### Young's modulus, elastic constant C44, mean nearest-neighbour distance and Poisson's ratio of crystals of three elements

These are calculated values, not measured ones: Young's modulus, elastic constant C44, mean nearest-neighbour distance and Poisson's ratio for 8 crystals of three elements, computed with LDA using GPAW 26.7.0.

| crystal | structure | Young's modulus (GPa) | C44 (GPa) | mean nearest-neighbour distance (Å) | Poisson's ratio |
|---|---|---|---|---|---|
| ZrVC2 | P4/mmm | 461.2 | 168.4 | 2.17 | 0.2166 |
| CaGeO3 | cubic perovskite | 343.3 | 140.5 | 2.01 | 0.2360 |
| TiCoAs | half-Heusler | 260.4 | 105.1 | 2.38 | 0.2765 |
| MgZnAg2 | Heusler | 81.8 | 65.0 | 2.72 | 0.3700 |
| HfAlNi2 | Heusler | 137.2 | 50.6 | 2.58 | 0.3788 |
| GaInAs2 | P-4m2 | 86.8 | 44.3 | 2.49 | 0.2836 |
| Al2SbAs | P3m1 | 84.9 | 26.8 | 2.50 | 0.2701 |
| NaSnAs | P6_3mc | 48.0 | 14.7 | 2.77 | 0.2546 |

There is a tendency for the Young's modulus to be higher where the elastic constant C44 is higher. Compare MgZnAg2 with GaInAs2: at 65.0 GPa against 44.3 GPa, the elastic constant C44 of MgZnAg2 is higher, while its Young's modulus of 81.8 GPa is lower than the 86.8 GPa of GaInAs2. Averaged over the 4 entries that contain arsenic, the elastic constant C44 is 47.7 GPa. The remaining crystals average 106.1 GPa. NaSnAs sits at the low end with an elastic constant C44 of 14.7 GPa, and ZrVC2 at the high end with 168.4 GPa.